### Calculated net spin moment per atom and density of states near the Fermi level for sheets that contain manganese

The table gives net spin moment per atom and density of states near the Fermi level of 8 sheets that contain manganese. These are calculated values, obtained with LDA in CP2K 2026.2. Before these calculations, the structures were relaxed with rev-vdW-DF2.

| crystal | form | net moment per atom (μB) | DOS within 0.2 eV of the Fermi level (states/eV per atom) |
|---|---|---|---|
| MnCrP2S6 | single layer | 0.701 | 0.267 |
| MnInPCl | single layer | 0.741 | 0.633 |
| TiMnS2Br2 | single layer | 0.800 | 0.509 |
| MnNiSe2 | 2 layers | 0.819 | 0.508 |
| MnNiTe2 | single layer | 0.875 | 0.576 |
| TiMnSe3 | single layer | 0.926 | 0.642 |
| MnPSe3 | single layer | 0.941 | 0.346 |
| MnOF | 2 layers | 1.333 | 0.250 |

MnOF has the largest net spin moment per atom in the table, at 1.333 μB. MnCrP2S6 has the smallest, at 0.701 μB. The density of states near the Fermi level does not follow the net spin moment per atom in any clear way in this set. TiMnSe3 (0.926 μB) and MnPSe3 (0.941 μB) are close in net spin moment per atom. Their density of states near the Fermi level values, 0.642 states/eV per atom and 0.346 states/eV per atom, are well apart.